The following 10 crystals that contain carbon are shown with volume per atom, density and formation energy. The calculations used LDA and were run in the unnamed plane-wave code. Unlike the other values, the mean atomic mass follows directly from the formula.

| crystal | structure | volume per atom (Å³) | density (g/cm³) | formation energy (eV/atom) | mean atomic mass (u) |
|---|---|---|---|---|---|
| HfWCN | Pmn2_1 | 10.840 | 14.872 | −0.771 | 97.1 |
| TaC | P6_3/mmc | 12.621 | 12.694 | −0.453 | 96.5 |
| Ta2Nb4C3 | C2/m | 13.509 | 10.510 | −0.569 | 85.5 |
| Ta2Nb4C3 | Cm | 13.511 | 10.509 | −0.569 | 85.5 |
| Nb3Ge2Sn2C3 | R3m | 17.193 | 6.736 | 0.439 | 69.7 |
| Ti6C5N | C2/m | 9.564 | 5.227 | −1.168 | 30.1 |
| Si6Ge5C5 | Cm | 14.075 | 4.363 | 0.461 | 37.0 |
| Si4Ge2C | Cm | 17.086 | 3.743 | 0.192 | 38.5 |
| Si4GeC3 | P3m1 | 12.693 | 3.614 | 0.043 | 27.6 |
| Si12SnC3 | I-4m2 | 16.285 | 3.134 | 0.338 | 30.7 |

Of these crystals, Nb3Ge2Sn2C3 has the largest volume per atom, at 17.193 Å³. Ti6C5N has the smallest volume per atom, at 9.564 Å³. Where the formation energy is higher, the volume per atom is mostly larger as well. One exception is Si6Ge5C5 against Si4Ge2C. Si6Ge5C5 has the higher formation energy (0.461 eV/atom against 0.192 eV/atom), but its volume per atom is smaller: 14.075 Å³ against 17.086 Å³.